Crystals of four elements compared by effective electron mass and effective hole mass

Listed here are 9 crystals of four elements with their effective electron mass and effective hole mass, all calculated at the PBE+D3 level using CP2K. The geometries used here come from an earlier relaxation with PBEsol.

```
crystal      structure  electron mass (mₑ)  hole mass (mₑ)
BaSrLi2Cl6      P4/mmm                0.54            0.95
La4AlGa3O12        R-3                0.54            1.71
Mg2SiGeN4           Pc                0.30            1.59
BaSrLi2Br6      P4/mmm                0.30            0.73
Al2Ga2B3As7      I-4m2                0.29            0.19
AlGaIn2O6           R3                0.23            1.72
Cs2LuAgI6        Fm-3m                0.21            0.49
CsLiPb2Br6      P4/mmm                0.19            0.14
ZnCdHgTe3           P1                0.03            0.09
```

The largest effective hole mass belongs to AlGaIn2O6 (1.72 mₑ), the smallest effective hole mass to ZnCdHgTe3 (0.09 mₑ). In most cases a crystal with a larger effective hole mass also has a larger effective electron mass. One exception is AlGaIn2O6, whose effective hole mass of 1.72 mₑ is larger than the 0.95 mₑ of BaSrLi2Cl6, whilst its effective electron mass, 0.23 mₑ, is smaller than 0.54 mₑ. Some of these crystals exist only on paper, and calculations of this sort do not show which of them can be made.